Crystals of space group P2_1/m that contain germanium: transverse speed of sound, Poisson's ratio and shear modulus

The table lists the calculated transverse speed of sound, Poisson's ratio and shear modulus of 6 crystals of space group P2_1/m that contain germanium, obtained with MACE-MPA-0 in MACE.

```
crystal	transverse speed of sound (km/s)	Poisson's ratio	shear modulus (GPa)
Na5InGe2	1.9	0.276	9.9
Pt2SiGe	2.1	0.352	56.3
Pd2SiGe	2.4	0.324	49.9
GeSn2N4	2.5	0.385	34.7
Ni2SiGe	3.1	0.308	66.0
CoNiSiGe	3.2	0.307	71.8
```

Na5InGe2 has the lowest shear modulus (9.9 GPa), and CoNiSiGe the highest (71.8 GPa). The shear modulus broadly follows the transverse speed of sound: crystals whose transverse speed of sound is higher mostly have a higher shear modulus. The tendency does not hold for GeSn2N4 and Pt2SiGe: the transverse speed of sound of GeSn2N4 is higher (2.5 km/s against 2.1 km/s), while its shear modulus is lower (34.7 GPa against 56.3 GPa). In the series Ni2SiGe 66.0 GPa, Pd2SiGe 49.9 GPa, Pt2SiGe 56.3 GPa, where one element moves down a group of the periodic table, the shear modulus does not change in one direction throughout.